VASP 6.6.1 calculations at the PBE level gave the densities of the 10 crystals of space group R-3m listed here. Unlike the other columns, the mean atomic mass follows directly from the formula.

| crystal | mean atomic mass (u) | density (g/cm³) |
|---|---|---|
| NaV | 36.97 | 3.2 |
| TbW2Si3 | 101.81 | 8.6 |
| SbS5 | 47.01 | 3.2 |
| Al2BN | 19.70 | 2.7 |
| Hf3TiO3 | 90.19 | 11.8 |
| KLa | 89.00 | 3.2 |
| B2Te3 | 80.88 | 6.2 |
| B3C | 11.11 | 2.2 |
| K2BrF | 44.27 | 2.6 |
| Ca2S3 | 35.27 | 2.4 |

Density and mean atomic mass mostly rise together here. One exception: NaV has a higher density than K2BrF (3.2 g/cm³ against 2.6 g/cm³), while its mean atomic mass is lower (36.97 u against 44.27 u). Despite heavier atoms, K2BrF has the lower density. Each atom occupies 27.9 Å³ against 19.3 Å³ for NaV, and since density is mean atomic mass over volume per atom, the larger volume explains the result. Hf3TiO3 has the highest density in the table (11.8 g/cm³), and B3C has the lowest (2.2 g/cm³).